Elastic constant C33 and Young's modulus for a set of crystals that contain hafnium

The elastic constant C33 and Young's modulus were calculated for 9 crystals that contain hafnium. The method is MACE-MPA-0. The program is MACE 0.3.16.

\begin{tabular}{lrrr}
\hline
crystal & structure & C33 (GPa) & Young's modulus (GPa) \\
\hline
HfCdAs2O8 & I-4m2 & 336.58 & 132 \\
ScHf4AlN2 & P-6m2 & 232.35 & 196 \\
HfSnPb2O6 & P4/mmm & 277.75 & 204 \\
HfTaC & P3m1 & 311.74 & 198 \\
Zr2HfS6 & P-3m1 & 138.17 & 142 \\
HfW4C5 & P-6m2 & 757.94 & 495 \\
ZrHfNbPb3O9 & P3m1 & 167.16 & 97 \\
Hf2TaC3 & I4/mmm & 665.49 & 552 \\
BaZrHfSnO6 & R3m & 201.48 & 154 \\
\hline
\end{tabular}

The Young's modulus ranges from 97 GPa for ZrHfNbPb3O9 to 552 GPa for Hf2TaC3. The elastic constant C33 and the Young's modulus tend to rise together. A higher elastic constant C33 mostly goes with a higher Young's modulus. HfCdAs2O8 is an exception. Its elastic constant C33 is higher than that of ScHf4AlN2 (336.58 GPa against 232.35 GPa). But its Young's modulus is lower: 132 GPa against 196 GPa. The mean Young's modulus is 415 GPa for the crystals that contain carbon. There are 3 of them. The mean for all other crystals is 154 GPa. These calculations do not show whether all of these crystals can be made. Some exist only on paper.